**Computed mean nearest-neighbour distance and surface energy for a set of films with (11-20) faces**

Listed: mean nearest-neighbour distance and surface energy of 9 films with (11-20) faces. All values were calculated with MACE-MPA-0 in MACE.

| crystal | crystal structure | film | mean nearest-neighbour distance (Å) | surface energy (J/m²) |
|---|---|---|---|---|
| Tl3AsSe3(11-20) | R3m | 14.7 Å | 2.71 | 0.19 |
| MoSiC2(11-20) | P6_3mc | 4.6 Å | 1.87 | 2.12 |
| CoPd(11-20) | R-3m | 5.3 Å | 2.48 | 1.67 |
| Bi(11-20) | R-3m | 9.2 Å | 3.07 | 0.26 |
| EuGe2(11-20) | P6/mmm | 6.6 Å | 2.77 | 0.53 |
| PtTe2(11-20) | CdI2 type | 6.1 Å | 2.62 | 0.60 |
| SiC2(11-20) | P3m1 | 7.4 Å | 1.67 | 1.28 |
| CaAl2Si2(11-20) | P-3m1 | 8.3 Å | 2.59 | 0.94 |
| AlN(11-20) | wurtzite | 6.3 Å | 1.84 | 2.11 |

The surface energy of MoSiC2(11-20), 2.12 J/m², is the highest surface energy in the table. At the other end stands Tl3AsSe3(11-20) with 0.19 J/m². Crystals with a higher surface energy mostly have a smaller mean nearest-neighbour distance. An exception is MoSiC2(11-20): its surface energy is higher than that of SiC2(11-20) (2.12 J/m² against 1.28 J/m²), yet its mean nearest-neighbour distance is larger (1.87 Å against 1.67 Å).